Crystals of space group C2/m: mean nearest-neighbour distance, minimum direct gap, maximum zone-centre phonon frequency without LO shift and minimum optical phonon frequency

The table gives mean nearest-neighbour distance, minimum direct gap, maximum zone-centre phonon frequency without LO shift and minimum optical phonon frequency of 16 crystals of space group C2/m. These are calculated values, obtained with rVV10 in the unnamed plane-wave code.

| crystal | mean nearest-neighbour distance (Å) | minimum direct gap (eV) | max. phonon at Γ, no LO shift (cm⁻¹) | min. optical phonon at Γ (cm⁻¹) |
|---|---|---|---|---|
| AsS2 | 2.23 | 1.163 | 448 | -111 |
| ZrPtS4 | 2.49 | 0.688 | 330 | -110 |
| C11F7 | 1.34 | 2.171 | 2230 | 23 |
| BiS2 | 2.49 | 1.207 | 457 | 23 |
| BiCl | 2.88 | 0.215 | 216 | 28 |
| TaBr3O | 2.37 | 1.903 | 785 | 31 |
| NbBr3O | 2.37 | 1.462 | 750 | 31 |
| Pt2Sn3S10 | 2.51 | 1.101 | 327 | 36 |
| GaTe | 2.60 | 0.427 | 261 | 39 |
| As2Se3 | 2.56 | 0.548 | 227 | 45 |
| InSbS | 2.68 | 0.819 | 254 | 45 |
| GaSe | 2.49 | 0.711 | 288 | 50 |
| Ge3As2P | 2.45 | 0.208 | 334 | 58 |
| GaS | 2.38 | 1.325 | 350 | 64 |
| PtSnSe2S2 | 2.53 | 0.878 | 297 | 78 |
| NiPS3 | 2.14 | 0.852 | 530 | 106 |

Sorting by mean nearest-neighbour distance roughly reverses the order by maximum zone-centre phonon frequency without LO shift. A larger mean nearest-neighbour distance mostly means a lower maximum zone-centre phonon frequency without LO shift. BiS2 and Ge3As2P do not fit. With 2.49 Å against 2.45 Å, BiS2 has the larger mean nearest-neighbour distance. Its maximum zone-centre phonon frequency without LO shift, 457 cm⁻¹, is nonetheless higher than that of Ge3As2P, 334 cm⁻¹. TaBr3O and NiPS3 are another exception. TaBr3O has the larger mean nearest-neighbour distance (2.37 Å against 2.14 Å), but its maximum zone-centre phonon frequency without LO shift is higher (785 cm⁻¹ against 530 cm⁻¹). The series GaS 2.38 Å, GaSe 2.49 Å, GaTe 2.60 Å replaces one element by the next one down its group. Each step raises the mean nearest-neighbour distance. BiCl has the largest mean nearest-neighbour distance in the table, at 2.88 Å. C11F7 has the smallest, at 1.34 Å. Where the table shows a negative frequency, the mode is imaginary. The structure is then not stable as it stands.